Logged here are 10 crystals with the zinc-blende structure with their lattice parameter a, maximum zone-centre phonon frequency without LO shift, shear modulus and Poisson's ratio, computed at the PET-OMat-S+D3(BJ) level using UPET.

| crystal | a (Å) | max. phonon at Γ, no LO shift (cm⁻¹) | shear modulus (GPa) | Poisson's ratio |
|---|---|---|---|---|
| InSb | 6.55 | 167.61 | 12.3 | 0.36 |
| HgTe | 6.55 | 112.69 | 16.0 | 0.33 |
| CdTe | 6.53 | 139.41 | 9.6 | 0.38 |
| AlSb | 6.15 | 317.35 | 28.2 | 0.28 |
| GaSb | 6.13 | 222.24 | 30.8 | 0.24 |
| InAs | 6.12 | 208.74 | 25.7 | 0.29 |
| GaAs | 5.69 | 263.62 | 39.1 | 0.25 |
| AlAs | 5.67 | 360.31 | 39.6 | 0.27 |
| AlP | 5.45 | 442.79 | 47.7 | 0.27 |
| InN | 5.01 | 448.49 | 54.5 | 0.31 |

Shear modulus runs from 9.6 GPa for CdTe up to 54.5 GPa for InN. There is a general tendency in the table for a higher maximum zone-centre phonon frequency without LO shift to go with a higher shear modulus, although it does not hold for every pair. Compare InSb and HgTe. Although InSb has the higher maximum zone-centre phonon frequency without LO shift (167.61 cm⁻¹, with 112.69 cm⁻¹ for HgTe), its shear modulus is lower, at 12.3 GPa against 16.0 GPa. With just one element replaced by the next in its group, the shear modulus goes down step by step: AlAs 39.6 GPa, GaAs 39.1 GPa, InAs 25.7 GPa.